Below are 6 crystals that contain scandium. For each, the density, mean nearest-neighbour distance and minimum optical phonon frequency were calculated. The calculations used PET-MAD-S 1.6+D3(BJ) in UPET.

| crystal | density (g/cm³) | mean nearest-neighbour distance (Å) | min. optical phonon at Γ (cm⁻¹) |
|---|---|---|---|
| YSc3Ga2N6 (Pmm2) | 5.5 | 2.170 | −106 |
| YSc3In2N6 (Pmm2) | 6.1 | 2.265 | 93 |
| YScGaN3 (Imm2) | 5.8 | 2.184 | −150 |
| Sc4GaN5 (I4/mmm) | 4.9 | 2.168 | 39 |
| YSc3Al2N6 (Pmm2) | 4.6 | 2.123 | −182 |
| ScAlN2 (R-3m) | 4.3 | 2.097 | 249 |

Knowing the minimum optical phonon frequency of a crystal in this table says little about its density. One element moves down a group in the series YSc3Al2N6 −182 cm⁻¹, YSc3Ga2N6 −106 cm⁻¹, YSc3In2N6 93 cm⁻¹. The minimum optical phonon frequency goes up every time. A negative entry in the phonon table marks an imaginary frequency. Such a mode means the structure is unstable in this form.